## The maximum shift of a host atom, defect formation energy, maximum atomic spin moment and outward shift of the neighbours of silicon vacancies

We calculated the maximum shift of a host atom, defect formation energy, maximum atomic spin moment and outward shift of the neighbours of 16 silicon vacancies. The calculations used PBE and were run in GPAW 26.7.0.

| crystal | crystal structure | defect | max. shift of a host atom (Å) | defect formation energy (eV) | max. spin moment of an atom (μB) | mean outward shift of neighbours (Å) |
|---|---|---|---|---|---|---|
| Si3Ge5 | P3m1 | Si vacancy (site 2 of 3), cell of 31 atoms | 0.5 | 2.1 | 0.000 | −0.1 |
| SiGe2 | P3m1 | Si vacancy (site 2 of 2), cell of 23 atoms | 0.4 | 2.2 | 0.007 | −0.1 |
| SiGe | Pmc2_1 | Si vacancy (next to 2 Ge and 2 Si), cell of 23 atoms | 1.8 | 2.4 | 0.005 | −0.5 |
| Si13Ge3 | Cm | Si vacancy (site 2 of 13), cell of 31 atoms | 0.4 | 2.9 | 0.011 | −0.1 |
| Si2SnC3 | Cm | Si vacancy (site 1 of 4), cell of 23 atoms | 0.9 | 6.3 | 0.001 | 0.5 |
| HfSiC2 | R3m | Si vacancy, cell of 27 atoms | 0.5 | 6.4 | 0.126 | 0.4 |
| SiC | zinc blende | Si vacancy, cell of 31 atoms | 0.2 | 7.2 | 0.139 | 0.2 |
| SiC7 | P-42m | Si vacancy, +0.8% biaxial strain in the (001) plane, cell of 31 atoms | 0.1 | 7.8 | 0.173 | 0.0 |
| Ge2SiN4 | R3m | Si vacancy (6-fold site), cell of 27 atoms | 0.2 | 9.3 | 0.223 | 0.1 |
| Si2GeN4 | Pm | Si vacancy (site 4 of 4), cell of 27 atoms | 0.8 | 10.1 | 0.172 | 0.4 |
| Si3Ge3N8 | P-6 | Si vacancy, cell of 27 atoms | 0.2 | 11.1 | 0.360 | 0.1 |
| HfSiO4 | Cmmm | Si vacancy, cell of 23 atoms | 0.5 | 11.6 | 0.337 | 0.3 |
| Si2GeSnO8 | Cmmm | Si vacancy, cell of 23 atoms | 0.3 | 12.8 | 0.372 | 0.2 |
| YTaSi2O8 | I-4m2 | Si vacancy (site 2 of 2), cell of 35 atoms | 0.2 | 13.5 | 0.425 | 0.1 |
| ZrHfSi2O8 | I-4m2 | Si vacancy (site 2 of 2), cell of 35 atoms | 0.1 | 14.6 | 0.502 | 0.1 |
| SiO2 | P4_12_12 | Si vacancy, cell of 23 atoms | 0.5 | 15.4 | 0.560 | −0.2 |

The maximum atomic spin moment and the defect formation energy tend to rise together. A larger maximum atomic spin moment usually comes with a higher defect formation energy. The Si vacancy in SiGe2 and the Si vacancy in Si2SnC3 go against this. The Si vacancy in SiGe2 has a larger maximum atomic spin moment (0.007 μB against 0.001 μB), yet its defect formation energy is lower (2.2 eV against 6.3 eV).